Computed values of mean nearest-neighbour distances for crystals that contain titanium

Listed below are 11 crystals that contain titanium with their mean nearest-neighbour distances, as computed with PBEsol in GPAW. The column of mean atomic mass depends only on the formula of each crystal, not on the calculations. Such results leave open whether every crystal listed can be synthesized. Several are hypothetical structures.

```
crystal      structure  mean atomic mass (u)  mean nearest-neighbour distance (Å)
TiTa2AlCo8        P3m1                 75.68                                2.435
Ti3TaZn2Si2       Fmm2                 63.94                                2.717
TiCuPtMo9         P4mm                 97.50                                2.702
Ti3Co3SiGe2        P-6                 54.86                                2.400
TiTaRe2           Pmmm                150.31                                2.683
Ba3Zr2TiO9      P4/mmm                 52.42                                2.200
TiC3O8              C2                 17.66                                1.413
TiAlIr            P3m1                 89.02                                2.654
TiO2            C222_1                 26.62                                1.808
Ba2TiSnO6         Pmm2                 53.72                                2.134
TiAlMoC          P-6m2                 45.70                                2.267
```

The largest and smallest values of the mean nearest-neighbour distance are those of Ti3TaZn2Si2 (2.717 Å) and TiC3O8 (1.413 Å). The mean nearest-neighbour distance and the mean atomic mass tend to increase together across the table.

Ti3TaZn2Si2 and TiTaRe2 are one exception. Ti3TaZn2Si2 has the larger mean nearest-neighbour distance of the two, 2.717 Å compared with 2.683 Å, while its mean atomic mass, 63.94 u, is lower than that of TiTaRe2, 150.31 u. The mean nearest-neighbour distance of TiTaRe2 (2.683 Å) is close to that of TiAlIr (2.654 Å). Their mean atomic mass, however, differs clearly, at 150.31 u and 89.02 u.